Calculations with PBE in CP2K 2026.2 were carried out for 16 crystals that contain titanium. The table lists the resulting minimum direct gaps. The structures were not relaxed in these runs. They had been relaxed earlier with LDA. The mean atomic mass listed was obtained from the formula of each crystal.

```
crystal                 minimum direct gap (eV)  mean atomic mass (u)
TiSi7C8 (P3m1)                              1.6                    21
TiPtGe (half-Heusler)                       1.9                   105
ZrTi3O8 (C2/m)                              2.0                    30
SrCaTi4Pb2O12 (I4/mmm)                      2.0                    46
TiZnMoO6 (Cm)                               2.1                    34
BaSrZrTiO6 (Pmmm)                           2.5                    46
TiO2 (P4_2/nmc)                             2.5                    27
HfTiO4 (P-42_1m)                            2.5                    48
CaTiO3 (Pnma)                               2.5                    27
HfTiO4 (I-4m2)                              2.6                    48
SrTiSnPbO6 (I-4)                            2.8                    56
Mg2TiSn3O10 (Cm)                            2.9                    38
MgTi2O5 (Cmcm)                              2.9                    25
Sr2HfTiO6 (Amm2)                            3.0                    50
BaSrTiSnO6 (Pmmm)                           3.0                    49
TiO2 (P3_121)                               3.6                    27
```

Sorting the entries by mean atomic mass did not bring any order into the minimum direct gap. The results said nothing about whether all of these crystals could be made. Several were purely hypothetical.